### Crystals of space group Fm-3m that contain hydrogen: elastic constant C44, bulk modulus and volume per atom

Calculated values of elastic constant C44, bulk modulus and volume per atom are tabulated for 6 crystals of space group Fm-3m that contain hydrogen. The method is PBE and the program VASP.

| crystal | C44 (GPa) | bulk modulus (GPa) | volume per atom (Å³) |
|---|---|---|---|
| FePb2H6 | 3 | 52.83 | 11.284 |
| Rb2KScH6 | 11 | 19.05 | 19.432 |
| Ca2RuH6 | 36 | 57.32 | 10.446 |
| Ca2FeH6 | 38 | 59.84 | 9.620 |
| Cs2KScH6 | 12 | 17.10 | 20.733 |
| Ca2OsH6 | 37 | 59.26 | 10.541 |

Of all the entries, Cs2KScH6 has the largest volume per atom, at 20.733 Å³. The smallest is that of Ca2FeH6, at 9.620 Å³. There is a general tendency for the volume per atom to decrease as the bulk modulus increases. Compare Ca2OsH6 with Ca2RuH6: the bulk modulus is 59.26 GPa and 57.32 GPa respectively, so Ca2OsH6 has the higher bulk modulus, yet its volume per atom is larger (10.541 Å³ against 10.446 Å³). Crystals that contain calcium (3 of them) have an average volume per atom of 10.202 Å³, and the others one of 17.150 Å³. With PBE, volumes generally come out a little too large, so the densities are slightly too low.